**Computed band gaps of crystals of space group C2/m that contain oxygen**

The table lists band gaps for 7 crystals of space group C2/m that contain oxygen, calculated at the SCAN level with VASP. The geometries were relaxed with PBEsol prior to these calculations. Unlike the other columns, the mean atomic mass follows directly from the formula.

| crystal | band gap (eV) | mean atomic mass (u) |
|---|---|---|
| ScAlO3 | 4.831 | 24 |
| ScGaO3 | 4.061 | 33 |
| Mg3ZnO4 | 3.955 | 25 |
| ScInO3 | 3.475 | 42 |
| La2AlFeO6 | 1.479 | 46 |
| AlFeBi2O6 | 0.000 | 60 |
| Ta3NbO8 | 0.000 | 64 |

In ScAlO3 4.831 eV, ScGaO3 4.061 eV, ScInO3 3.475 eV, one element moves down its group and the band gap falls throughout. In general, the band gap is smaller where the mean atomic mass is higher. The tendency does not hold for ScGaO3 and Mg3ZnO4. With a higher mean atomic mass (33 u against 25 u), ScGaO3 still has a larger band gap (4.061 eV against 3.955 eV). Averaged over the 3 crystals that contain scandium, the band gap is 4.122 eV, compared with 1.359 eV for the rest.